Calculated values of minimum direct gap and lattice parameter a are given for 10 crystals of space group P6_3mc that contain sulfur. The calculations used r2SCAN+D3(BJ) in VASP 6.6.1. Mean atomic masses are given for reference and follow from the formulae.

```json
[
  {"crystal": "HfS2", "minimum direct gap (eV)": 2.3, "a (Å)": 3.6216, "mean atomic mass (u)": 81},
  {"crystal": "SnS2", "minimum direct gap (eV)": 1.9, "a (Å)": 3.6559, "mean atomic mass (u)": 61},
  {"crystal": "ZrS2", "minimum direct gap (eV)": 1.8, "a (Å)": 3.6721, "mean atomic mass (u)": 52},
  {"crystal": "Ga2SeS", "minimum direct gap (eV)": 1.8, "a (Å)": 3.6656, "mean atomic mass (u)": 63},
  {"crystal": "WSeS", "minimum direct gap (eV)": 1.8, "a (Å)": 3.2326, "mean atomic mass (u)": 98},
  {"crystal": "SnSeS", "minimum direct gap (eV)": 1.4, "a (Å)": 3.7433, "mean atomic mass (u)": 77},
  {"crystal": "PtS2", "minimum direct gap (eV)": 1.3, "a (Å)": 3.5370, "mean atomic mass (u)": 86},
  {"crystal": "In2SeS", "minimum direct gap (eV)": 1.1, "a (Å)": 3.9456, "mean atomic mass (u)": 85},
  {"crystal": "MgIn2S4", "minimum direct gap (eV)": 1.0, "a (Å)": 3.9698, "mean atomic mass (u)": 55},
  {"crystal": "TiS2", "minimum direct gap (eV)": 0.6, "a (Å)": 3.4043, "mean atomic mass (u)": 37}
]
```

The data show no evident relation between the minimum direct gap and the mean atomic mass. Values of minimum direct gap range from 0.6 eV for TiS2 to 2.3 eV for HfS2.